### Values of electronic permittivity, mean nearest-neighbour distance and minimum direct gap across crystals that contain iodine

Below are calculated electronic permittivity, mean nearest-neighbour distance and minimum direct gap for 18 crystals that contain iodine. The method throughout is PBEsol, and the code is VASP 6.6.1.

\begin{tabular}{lrrrr}
\hline
crystal & structure & electronic relative permittivity & mean nearest-neighbour distance (Å) & minimum direct gap (eV) \\
\hline
TlI & CsCl type & 7.70 & 3.5813 & 1.8 \\
Na2AgI3 & P-3m1 & 4.46 & 3.0983 & 2.4 \\
KIO3 & P2\_1/m & 3.22 & 2.0205 & 3.0 \\
Ca2PI & P3m1 & 5.38 & 2.8980 & 2.1 \\
K5ICl4 & R-3m & 2.54 & 3.1747 & 3.5 \\
Cs2NaScI6 & Fm-3m & 4.05 & 3.1415 & 2.2 \\
BaNa4S2I2 & P4/mmm & 3.55 & 2.8721 & 1.9 \\
CaMgAsI & Pmm2 & 5.50 & 2.7191 & 1.3 \\
LiI & zinc blende & 3.29 & 2.7420 & 4.3 \\
SrICl & half-Heusler & 3.49 & 3.2364 & 4.1 \\
Li2HgI4 & P-42m & 4.53 & 2.7478 & 1.5 \\
NaAg3I4 & P-43m & 4.56 & 2.8291 & 1.7 \\
Hg2IBr & I4mm & 7.92 & 2.6368 & 2.1 \\
LiCuI2 & Pmn2\_1 & 4.65 & 2.6166 & 2.0 \\
MgAlSe2I & P2/m & 6.64 & 2.5929 & 1.4 \\
LiCuIBr & P3m1 & 4.45 & 2.4994 & 1.7 \\
Cs2TeI6 & Fm-3m & 5.94 & 3.1934 & 1.5 \\
CsRbAg4I6 & Amm2 & 4.33 & 2.9711 & 2.2 \\
\hline
\end{tabular}

If you sort by minimum direct gap, you will see the electronic permittivity fall as the minimum direct gap rises for most of the crystals, though not for every one. An exception to watch for is Hg2IBr. Its minimum direct gap of 2.1 eV is above the 1.5 eV of Li2HgI4, and still its electronic permittivity (7.92) is higher than that of Li2HgI4 (4.53). Ca2PI and LiCuIBr are another exception: Ca2PI has the larger minimum direct gap (2.1 eV against 1.7 eV), yet its electronic permittivity is higher (5.38 against 4.45).